Calculated mean nearest-neighbour distance and formation energy for crystals of space group P6_3/mmc

We calculated the mean nearest-neighbour distance and formation energy of 13 crystals of space group P6_3/mmc with PET-OMat-S in UPET 0.3.1. The table gives the values.

| crystal | mean nearest-neighbour distance (Å) | formation energy (eV/atom) |
|---|---|---|
| AlN | 1.91 | −1.35 |
| Rh5B4 | 2.14 | −0.35 |
| Zr3Al3C5 | 2.15 | −0.61 |
| Ti2AlN | 2.27 | −1.20 |
| LiTaS2 | 2.33 | −1.06 |
| LiS | 2.38 | −0.95 |
| Co3Ni | 2.46 | −0.02 |
| TiCr2 | 2.53 | −0.09 |
| CdAg2 | 2.88 | 0.04 |
| LiCd3 | 3.00 | −0.19 |
| ThHg2 | 3.03 | −0.27 |
| LaMg2 | 3.22 | −0.11 |
| CaMg2 | 3.25 | −0.11 |

The largest mean nearest-neighbour distance in the table was found for CaMg2 (3.25 Å), the smallest mean nearest-neighbour distance for AlN (1.91 Å). A higher formation energy tended to go with a larger mean nearest-neighbour distance in this set. Co3Ni did not follow this tendency. Its formation energy was higher than that of ThHg2 (−0.02 eV/atom against −0.27 eV/atom), yet its mean nearest-neighbour distance was smaller, at 2.46 Å against 3.03 Å.